### Band gap and effective electron mass of crystals that contain fluorine from calculation

Collected here are the band gap and effective electron mass of 9 crystals that contain fluorine. None of the values is taken from experiment, since each was obtained in an r2SCAN+rVV10 calculation with VASP. The structures used here were not relaxed in the present calculations but had previously been relaxed with r2SCAN.

```
crystal     structure  band gap (eV)  electron mass (mₑ)
KCdCO3F         P-6m2           2.57               0.434
Cs2SiCl5F        I4mm           4.27               0.658
CsAsF6            R-3           6.64               0.849
K3SiF7         P4/mbm           7.06               0.542
RbAsF6            R-3           6.52               0.860
Cs2SiCl3F3       Fmm2           5.21               0.552
KZnCO3F         P-6m2           2.04               0.424
KAsF6             R-3           6.41               0.876
KMnCO3F         P-6m2           2.84               0.499
```

As a rule, though not without exceptions, the crystals with a larger effective electron mass are also those with a larger band gap. Not all crystals follow the trend, as KAsF6 and K3SiF7 show. The effective electron mass is larger for KAsF6 (0.876 mₑ versus 0.542 mₑ), but the band gap of KAsF6, 6.41 eV, is smaller than that of K3SiF7, 7.06 eV.